### Results for films with (010) faces that contain sulfur: band gap, surface energy and mean nearest-neighbour distance

For 11 films with (010) faces that contain sulfur, the band gap, surface energy and mean nearest-neighbour distance were calculated with r2SCAN. The calculations were performed with VASP, and the results are collected in the table.

| crystal | crystal structure | film | band gap (eV) | surface energy (J/m²) | mean nearest-neighbour distance (Å) |
|---|---|---|---|---|---|
| Pb4Te2SeS(010) | C2/m | 8.8 Å | 1.4 | 0.273 | 2.868 |
| Tl3AsSe2S(010) | Cm | 9.6 Å | 1.6 | 0.235 | 2.618 |
| Sn2Pb3S5(010) | C2/m | 5.8 Å | 1.8 | 0.072 | 2.603 |
| Cd4TeSeS2(010) | Cm | 8.6 Å | 2.0 | 0.295 | 2.554 |
| Cd3Se2S(010) | Cmc2_1 | 11.0 Å | 1.7 | 0.353 | 2.548 |
| HfTiS4(010) | Cmmm | 4.2 Å | 0.0 | 0.773 | 2.430 |
| Ag2S(010) | Cmcm | 10.4 Å | 1.7 | 0.260 | 2.415 |
| TaTlS3(010) | Pnma | 5.2 Å | 1.5 | 0.404 | 2.380 |
| TiMo2S4(010) | C2/m | 4.7 Å | 0.0 | 0.955 | 2.339 |
| Cu2SnS3(010) | Cc | 17.5 Å | 0.2 | 0.506 | 2.297 |
| TlBS3(010) | P2_1/c | 11.8 Å | 2.3 | 0.095 | 2.158 |

Of the crystals listed, TiMo2S4(010) has the highest surface energy (0.955 J/m²) and Sn2Pb3S5(010) the lowest surface energy (0.072 J/m²). In general, a larger band gap is accompanied by a lower surface energy. This trend is not followed by Cd4TeSeS2(010) and Tl3AsSe2S(010). For Cd4TeSeS2(010), the band gap is 2.0 eV and the surface energy is 0.295 J/m², while for Tl3AsSe2S(010) they are 1.6 eV and 0.235 J/m². Thus the band gap of Cd4TeSeS2(010) is larger, but its surface energy is higher.